Calculated mean nearest-neighbour distance and surface energy for films with (100) faces

This memo covers 16 films with (100) faces. For each one the table gives the mean nearest-neighbour distance and surface energy, calculated with PET-OMAD-S in UPET.

```
crystal          crystal structure    film  mean nearest-neighbour distance (Å)  surface energy (J/m²)
MgZn2Te3(100)                 Imm2   4.4 Å                               2.5945                  0.277
CaNi2P2(100)                I4/mmm   7.7 Å                               2.3290                  1.281
Al5Ga(100)                    C2/m  12.0 Å                               2.8318                  1.056
Ti5NbN6(100)                  C2/m   9.0 Å                               2.0490                  2.801
Sc3In2N5(100)                 C2/m   9.3 Å                               2.0970                  2.837
ZrHfO4(100)                   Pmmn   7.1 Å                               2.0044                  1.141
Ga2InAs2P(100)               I-4m2   4.0 Å                               2.3927                  0.549
InAlN2(100)                 Pna2_1   5.8 Å                               1.8698                  1.607
AlIn4P5(100)                  Imm2   8.3 Å                               2.4552                  0.736
NaAg2SbS4(100)               I-42m  15.2 Å                               2.4335                  0.307
CoNiSi2(100)                  P2_1   4.5 Å                               2.2757                  1.504
TiPtSi2(100)                Pmn2_1   8.0 Å                               2.4968                  1.360
Na3PSe4(100)               P-42_1c  11.0 Å                               2.4884                  0.266
MgHg2Te2Se(100)              I-4m2   9.2 Å                               2.6870                  0.207
ZrHf5N6(100)                  C2/m   4.8 Å                               2.1981                  2.966
TiSiGe(100)                   Fdd2   4.9 Å                               2.3706                  1.448
```

Mean nearest-neighbour distance and surface energy broadly move in opposite directions. Most crystals with a larger mean nearest-neighbour distance have a lower surface energy. Not every crystal fits. Compared with Na3PSe4(100), Al5Ga(100) has a larger mean nearest-neighbour distance (2.8318 Å versus 2.4884 Å) but a higher surface energy (1.056 J/m² versus 0.266 J/m²). Of all entries, Al5Ga(100) shows the largest mean nearest-neighbour distance (2.8318 Å), while InAlN2(100) shows the smallest mean nearest-neighbour distance (1.8698 Å).